The table lists 7 crystals of space group Pmmm that contain nickel with their bulk moduli. We calculated these values with PET-OMat-S, using UPET 0.3.1. The mean atomic mass follows from the composition. It is not an output of the calculations.

| crystal | mean atomic mass (u) | bulk modulus (GPa) |
|---|---|---|
| Mn2FeNi3 | 57.0 | 138.3 |
| Zn6Ni5Au | 73.6 | 141.9 |
| TiAlCoNi | 48.1 | 154.7 |
| MnCoNi2 | 57.8 | 157.0 |
| CoNiCuPt | 94.1 | 171.8 |
| Ni2CuIr | 93.3 | 202.1 |
| NiPdPtRu | 115.3 | 218.9 |

- Crystals with a higher bulk modulus tend to have a higher mean atomic mass. The trend is not strict.
- The trend does not hold for TiAlCoNi and Mn2FeNi3. TiAlCoNi has a bulk modulus of 154.7 GPa, which is higher than the 138.3 GPa of Mn2FeNi3. Its mean atomic mass of 48.1 u is still lower than the 57.0 u of Mn2FeNi3.
- The bulk modulus reaches its maximum of 218.9 GPa for NiPdPtRu. Its minimum, 138.3 GPa, belongs to Mn2FeNi3.

Whether every crystal here can be made is not settled by such calculations. Some of them are known only on paper.